Computed values: maximum atomic spin moments of crystals that contain iron

Below are the maximum atomic spin moments of 16 crystals that contain iron. We calculated them with LDA, using SIESTA 5.4.2. The structures were relaxed beforehand with PBEsol. Bear in mind that the mean atomic mass is not a computed value. The formula fixes it.

```
crystal      structure  max. spin moment of an atom (μB)  mean atomic mass (u)
MnFe3Pd2Pt2       Pmmm                              3.06                 103.2
Fe2PtRu         P4/mmm                              2.40                 102.0
Fe3Ni5PdPt3       Pmmm                              2.98                  96.1
Fe2CoPt           Pmm2                              2.68                  91.4
Fe2Co3Ni2Pt       Pmmm                              2.70                  75.1
FeAuO2            C2/m                              3.10                  71.2
Fe2CoPd         P4/mmm                              2.87                  69.3
FeCo6             Cmcm                              2.31                  58.5
Mn2Fe3Co3         Pmmm                              2.49                  56.8
Fe6Ge2B          P-62m                              2.26                  54.6
BaFe2S4         P6_322                              2.68                  53.9
Ti2VFe3          P-3m1                              0.29                  52.4
Fe6SiGeB           P-6                              2.20                  49.6
Sr2FeNiO6        Fm-3m                              2.49                  38.6
ZnFeO2          P4/mmm                              3.61                  38.3
KNaFeF4           I4mm                              3.49                  27.7
```

The largest maximum atomic spin moment belongs to ZnFeO2, with 3.61 μB. The smallest maximum atomic spin moment belongs to Ti2VFe3, with 0.29 μB. There is no clear link between mean atomic mass and maximum atomic spin moment in this table.